Elastic constant C33 and bulk modulus for a set of crystals that contain nitrogen

The table lists the elastic constant C33 and bulk modulus of 11 crystals that contain nitrogen, calculated with r2SCAN in the unnamed plane-wave code.

| crystal | C33 (GPa) | bulk modulus (GPa) |
|---|---|---|
| TaSN (P4/nmm) | 382.37 | 222 |
| TaN (WC type) | 863.86 | 361 |
| Ga2PN (P3m1) | 271.61 | 116 |
| TaW2N3 (R32) | 754.56 | 386 |
| Al2InN3 (P-3m1) | 568.51 | 239 |
| TaWN (P3m1) | 404.98 | 319 |
| NbRuCN (R3m) | 308.54 | 264 |
| ZrVN (P4/nmm) | 442.28 | 232 |
| Zr2TiTaN4 (P4/mmm) | 588.42 | 289 |
| Zr3RuN4 (I4/mmm) | 577.83 | 266 |
| Zr4Al2CN (P-3m1) | 240.07 | 139 |

The bulk modulus ranges from 116 GPa for Ga2PN to 386 GPa for TaW2N3. On the whole, the elastic constant C33 and the bulk modulus rise together: where the elastic constant C33 is higher, the bulk modulus is mostly higher too.

Al2InN3 and TaWN go against this tendency. The elastic constant C33 of Al2InN3 is higher (568.51 GPa against 404.98 GPa), while its bulk modulus is lower: 239 GPa against 319 GPa. Likewise, the bulk modulus of ZrVN is lower than that of NbRuCN (232 GPa and 264 GPa), even though ZrVN has a higher elastic constant C33 (442.28 GPa and 308.54 GPa).